The table below lists the Poisson's ratio, density and shear modulus of 11 crystals of three elements, all calculated with WC in SIESTA 5.4.2.

```
crystal             Poisson's ratio  density (g/cm³)  shear modulus (GPa)
Li2AgF3 (P6_3/mcm)             0.35              4.6                21.87
Mg3SnSe4 (Pm-3m)               0.25              4.6                37.17
MgSn3Se4 (Pm-3m)               0.27              5.6                30.15
Sn3Te2S (P-3m1)                0.25              6.1                30.99
Cd3HgSe4 (P-43m)               0.39              6.2                12.62
Ti3NbN4 (Pm-3m)                0.23              6.2               202.17
In2BiAs (P-4m2)                0.32              6.4                18.08
CdHg3Se4 (P-43m)               0.40              7.3                11.61
BaAgBi (P6_3/mmc)              0.24              7.8                26.13
Pb2SeS (P4/mmm)                0.27              7.9                30.16
Pb4TeSe3 (Cmmm)                0.26              8.2                30.70
```

As a general tendency, where the shear modulus is higher, the Poisson's ratio is lower. This does not hold for every pair. Although the shear modulus of Pb4TeSe3 (30.70 GPa) is higher than that of BaAgBi (26.13 GPa), the Poisson's ratio of Pb4TeSe3 is higher: 0.26 against 0.24. No crystal in the table exceeds the shear modulus of Ti3NbN4, which is 202.17 GPa, and none falls below that of CdHg3Se4, which is 11.61 GPa.